# Results for crystals that contain selenium: minimum direct gap, volume per atom and maximum zone-centre phonon frequency without LO shift

The table lists the minimum direct gap, volume per atom and maximum zone-centre phonon frequency without LO shift of 6 crystals that contain selenium, which we calculate with PBEsol in VASP. The protocol does not test whether every crystal here can be made. Some are known only from calculations.

| crystal | structure | minimum direct gap (eV) | volume per atom (Å³) | max. phonon at Γ, no LO shift (cm⁻¹) |
|---|---|---|---|---|
| Ga3CuP2Se2 | P-4m2 | 0.450 | 20.79 | 363.59 |
| Cd5Se4S | R3m | 0.498 | 27.52 | 274.39 |
| Na3CaYSe4 | P-43m | 2.667 | 30.25 | 262.65 |
| CsMgAgSe2 | P-4m2 | 0.571 | 30.32 | 255.01 |
| LaSeF | P6_3/mmc | 1.560 | 20.45 | 307.27 |
| Pb4Se3S | P-6m2 | 1.033 | 34.06 | 176.12 |

The volume per atom and the maximum zone-centre phonon frequency without LO shift tend to run in opposite directions: where the volume per atom is larger, the maximum zone-centre phonon frequency without LO shift is usually lower. A comparison of Ga3CuP2Se2 and LaSeF runs against this tendency. Ga3CuP2Se2 has the larger volume per atom of the two (20.79 Å³ against 20.45 Å³), while its maximum zone-centre phonon frequency without LO shift (363.59 cm⁻¹) is higher than that of LaSeF (307.27 cm⁻¹). Ga3CuP2Se2 has the highest maximum zone-centre phonon frequency without LO shift in the table (363.59 cm⁻¹), and Pb4Se3S has the lowest maximum zone-centre phonon frequency without LO shift (176.12 cm⁻¹).